### Films with (11-20) faces: electron affinity, minimum direct gap and ionisation energy

The electron affinity, minimum direct gap and ionisation energy given here for 6 films with (11-20) faces are calculated values, obtained with MS2 in GPAW 26.7.0. Relaxation of the crystal structures had been carried out with r2SCAN before these calculations.

| crystal | crystal structure | film | electron affinity (eV) | minimum direct gap (eV) | ionisation energy (eV) |
|---|---|---|---|---|---|
| Al2GaAs3(11-20) | P3m1 | 8.0 Å | 4.116 | 1.7 | 5.5 |
| AlGa4As5(11-20) | R3m | 8.1 Å | 4.047 | 1.7 | 5.3 |
| In2SbAs(11-20) | P3m1 | 4.4 Å | 3.649 | 1.6 | 5.3 |
| SiGe3(11-20) | R3m | 4.0 Å, H-capped | 2.694 | 2.5 | 5.2 |
| SiGe(11-20) | wurtzite | 9.9 Å, H-capped | 3.137 | 2.2 | 4.9 |
| Ba2Li2CS(11-20) | P-6m2 | 8.3 Å | 2.018 | 0.3 | 2.3 |

No consistent connection is found here between ionisation energy and minimum direct gap. In2SbAs(11-20) and SiGe3(11-20) have nearly the same ionisation energy (5.3 eV and 5.2 eV), but clearly different values of minimum direct gap (1.6 eV and 2.5 eV). Values of minimum direct gap extend from 0.3 eV, calculated for Ba2Li2CS(11-20), up to 2.5 eV, calculated for SiGe3(11-20).